Point defects in crystals that contain gold: calculated change in volume per atom, distance to the site's neighbours and density of states near the Fermi level

Calculations with r2SCAN in VASP provided the change in volume per atom, distance to the site's neighbours and density of states near the Fermi level of 9 point defects in crystals that contain gold, which are listed in the table below.

| crystal | crystal structure | defect | change in volume (%) | mean distance to neighbours (Å) | DOS within 0.4 eV of the Fermi level (states/eV per atom) |
|---|---|---|---|---|---|
| ZnAu | CsCl type | 6.25% In | 1.197 | 2.850 | 0.2 |
| Cu3Au | Cu3Au type | Pt-doped, cell of 32 atoms | −0.685 | 2.618 | 0.3 |
| NbAu2 | P6/mmm | 8.33% Pt | −0.677 | 2.845 | 0.3 |
| CuAuSn2 | P312 | 16.7% Ag | 1.692 | 2.861 | 0.3 |
| In3Au2Sn | R-3m | 25% Cd | 3.314 | 2.981 | 0.3 |
| AuSb2 | Pa-3 | 25% Zn | −0.620 | 2.788 | 0.4 |
| InAuSn2 | P-6m2 | 12.5% Zn | −0.167 | 2.890 | 0.4 |
| AuPd | R-3m | Hg-doped, cell of 32 atoms | 0.521 | 2.862 | 0.6 |
| Ni4CuAuSn2 | R-3m | 25% Co | −0.421 | 2.806 | 0.7 |

Among these crystals, In3Au2Sn with 25% Cd has the largest change in volume per atom, at 3.314 %, and Pt-doped Cu3Au the smallest, at −0.685 %. Crystals with a larger change in volume per atom tend to have a larger distance to the site's neighbours as well. The comparison of ZnAu with 6.25% In with InAuSn2 with 12.5% Zn departs from the trend: the change in volume per atom is 1.197 % for ZnAu with 6.25% In and −0.167 % for InAuSn2 with 12.5% Zn, but the distance to the site's neighbours is 2.850 Å and 2.890 Å, so ZnAu with 6.25% In has the smaller value.